### Crystals of space group P-43m: estimated Vickers hardness, Debye temperature and mean nearest-neighbour distance

The following table gives estimated Vickers hardness, Debye temperature and mean nearest-neighbour distance for 14 crystals of space group P-43m. These are calculated values, obtained with UPET at the PET-OMat-S level. The mean atomic mass is derived from the formula, not from the calculations.

| crystal | estimated Vickers hardness (GPa) | elastic Debye temperature (K) | mean atomic mass (u) | mean nearest-neighbour distance (Å) |
|---|---|---|---|---|
| GeC7 | 43.34 | 1349.7 | 19.6 | 1.655 |
| InB3N4 | 18.05 | 794.0 | 25.4 | 1.718 |
| Si4GeC3 | 17.14 | 791.9 | 27.6 | 2.005 |
| AlB3As4 | 11.31 | 525.5 | 44.9 | 2.179 |
| Al3BAs4 | 7.41 | 425.7 | 48.9 | 2.284 |
| Si7Ge | 8.88 | 559.9 | 33.7 | 2.376 |
| Al3InP4 | 6.32 | 440.5 | 40.0 | 2.414 |
| Ga3InP4 | 6.28 | 370.6 | 56.0 | 2.420 |
| Si3Ge5 | 7.66 | 407.9 | 55.9 | 2.436 |
| SiGe7 | 6.79 | 352.9 | 67.1 | 2.462 |
| Ga3InAs4 | 4.85 | 282.5 | 78.0 | 2.527 |
| SiGe4Sn3 | 4.58 | 267.8 | 84.3 | 2.555 |
| Al3GaSb4 | 4.38 | 273.0 | 79.7 | 2.697 |
| Ga3InSb4 | 3.74 | 225.5 | 101.4 | 2.725 |

Crystals whose mean atomic mass is higher mostly show a lower Debye temperature. AlB3As4 and Al3InP4 are an exception: the mean atomic mass of AlB3As4 is higher (44.9 u against 40.0 u), but its Debye temperature of 525.5 K is higher than that of Al3InP4 (440.5 K). Down one group of the periodic table, the Debye temperature drops step by step: Ga3InP4 370.6 K, Ga3InAs4 282.5 K, Ga3InSb4 225.5 K. The 4 crystals that contain gallium have a mean Debye temperature of 287.9 K, against 591.6 K for the remainder.